**Band gaps for a set of crystals of space group Imm2 that contain arsenic**

GPAW was used to compute the band gaps of 9 crystals of space group Imm2 that contain arsenic with WC. The table collects the results. The crystal structures were relaxed beforehand with a different method, r2SCAN. The mean atomic mass is simply worked out from the chemical formula, not from the calculations.

| crystal | mean atomic mass (u) | band gap (eV) |
|---|---|---|
| In3As2P | 88 | 0.0 |
| Ga3As2P | 65 | 0.8 |
| Al3As2P | 44 | 1.3 |
| Ga5Sb3As2 | 86 | 0.0 |
| Al2GaSb2As | 74 | 0.5 |
| GaIn2Sb2As | 103 | 0.0 |
| TaNbAs2 | 106 | 0.0 |
| AlIn2AsP2 | 66 | 0.9 |
| Ga2InAs2P | 73 | 0.4 |

The band gap and the mean atomic mass tend to move in opposite directions. Where the band gap is larger, the mean atomic mass is usually lower. The tendency does not hold for Al2GaSb2As and Ga2InAs2P. With 0.5 eV against 0.4 eV, Al2GaSb2As has the larger band gap, but with 74 u against 73 u, its mean atomic mass is higher. Look at Al3As2P 1.3 eV, Ga3As2P 0.8 eV, In3As2P 0.0 eV. Only one element changes, down a single group, and the band gap goes down every time.